Each row gives the surface energy and mean nearest-neighbour distance of one of 13 films that contain selenium, as calculated with PET-MAD-S 1.6 in UPET.

| crystal | crystal structure | film | surface energy (J/m²) | mean nearest-neighbour distance (Å) |
|---|---|---|---|---|
| Zr2SeC(11-20) | R-3m | 3.5 Å | 1.712 | 2.2655 |
| MgSe(110) | rock salt | 7.8 Å | 0.786 | 2.5718 |
| Zn2CdSeS2(100) | I-4m2 | 5.9 Å | 0.504 | 2.3542 |
| Mg4TeSeS2(11-20) | P3m1 | 6.3 Å | 0.488 | 2.4550 |
| Zn5Te2Se3(100) | Imm2 | 6.2 Å | 0.414 | 2.4442 |
| CuSe2(001) | Pnnm | 9.5 Å | 0.392 | 2.3779 |
| In2Se3(110) | Imm2 | 11.6 Å | 0.382 | 2.5393 |
| ZnSe(10-10) | wurtzite | 3.4 Å | 0.326 | 2.3673 |
| Pb3TeSe2(010) | C2/m | 13.4 Å | 0.283 | 2.9222 |
| In2TeSe(11-20) | R-3m | 4.2 Å | 0.278 | 2.7996 |
| GaSe(10-10) | NiAs type | 13.3 Å | 0.265 | 2.6654 |
| Sc2GeTe2Se2(100) | Imm2 | 8.5 Å | 0.237 | 2.6742 |
| Sc2Ge2Te3Se2(010) | Cm | 11.4 Å | 0.165 | 2.6860 |

Surface energy and mean nearest-neighbour distance tend to move in opposite directions in this table. The tendency fails for MgSe(110) and ZnSe(10-10). Although MgSe(110) has the higher surface energy (0.786 J/m² against 0.326 J/m²), its mean nearest-neighbour distance is larger (2.5718 Å against 2.3673 Å). Of all entries, Pb3TeSe2(010) has the largest mean nearest-neighbour distance, at 2.9222 Å, and Zr2SeC(11-20) the smallest, at 2.2655 Å.